### Calculated density, elastic constant C12 and elastic constant C13 for crystals that contain hydrogen

Here are the density, elastic constant C12 and elastic constant C13 for 10 crystals that contain hydrogen. All values were calculated with PBEsol, using VASP.

| crystal | structure | density (g/cm³) | C12 (GPa) | C13 (GPa) |
|---|---|---|---|---|
| Rb4HCl3 | P4/mmm | 2.8 | 16 | 5.07 |
| K4HI3 | P4/mmm | 2.8 | 12 | 3.59 |
| CaHF | P4/nmm | 2.5 | 49 | 31.87 |
| K2PtH4 | I4/mmm | 3.7 | 11 | 11.84 |
| Sc3GaH12 | R-3m | 1.4 | 18 | 7.08 |
| LiAgH2 | R-3m | 4.8 | 24 | 16.78 |
| Na2GaH4ClO4 | P4/nmm | 2.5 | 23 | 25.83 |
| CaGaSnH | P3m1 | 4.9 | 36 | 21.25 |
| K2ZnH4 | I4/mmm | 2.5 | 20 | 11.91 |
| CaGaGeH | P3m1 | 4.5 | 41 | 22.41 |

I don't see a clear connection between the density and the elastic constant C12 in these results. The 3 crystals that contain calcium have a mean density of 4.0 g/cm³, the others one of 2.9 g/cm³.

Calculations of this kind don't show whether all of these crystals can be made, and some of them exist only on paper.